## Calculated change in volume per atom and distance to the site's neighbours of point defects in crystals that contain nickel

For 15 point defects in crystals that contain nickel, the change in volume per atom and distance to the site's neighbours were calculated with PBEsol using VASP 6.6.1, and the results are collected below.

| crystal | crystal structure | defect | change in volume (%) | mean distance to neighbours (Å) |
|---|---|---|---|---|
| NiRuSi2 | P2_1 | 25% Fe | -2.3 | 2.58 |
| Sc6NiTe2 | P-62m | Se-doped, cell of 27 atoms | -1.5 | 2.92 |
| Al4NiRu | R-3m | Co-doped, cell of 24 atoms | -1.5 | 2.43 |
| NiTeSe | P3m1 | S-doped, cell of 27 atoms | -1.3 | 2.24 |
| Fe2Ni | I4/mmm | 25% Co | -0.4 | 2.49 |
| NbAl2Ni | I-4m2 | Ga-doped, cell of 36 atoms | -0.1 | 2.73 |
| AlNi | P3m1 | 16.7% Fe | 0.4 | 2.60 |
| NiPt4Mo2Si5 | Pm | Ge-doped, cell of 24 atoms | 0.6 | 2.60 |
| Hf4Ni7Ge6 | Im-3m | 7.14% Pd | 1.1 | 2.54 |
| Fe3CoNiPt | P4mm | 16.7% Al | 1.1 | 2.59 |
| MnNi2Sb | Heusler | Pd-doped, cell of 32 atoms | 1.4 | 2.66 |
| Al5Ni2 | P6_3/mmc | Ag-doped, cell of 28 atoms | 3.3 | 2.59 |
| Fe2CoNi | P4/mmm | 25% Au | 4.4 | 2.57 |
| Fe3Co4Ni5 | Pmm2 | 25% Au | 5.5 | 2.58 |
| CoNiO2 | R-3m | Bi-doped, cell of 28 atoms | 9.2 | 2.22 |

Knowing the distance to the site's neighbours of a crystal here says little about its change in volume per atom. Values of distance to the site's neighbours range from 2.22 Å for Bi-doped CoNiO2 to 2.92 Å for Se-doped Sc6NiTe2.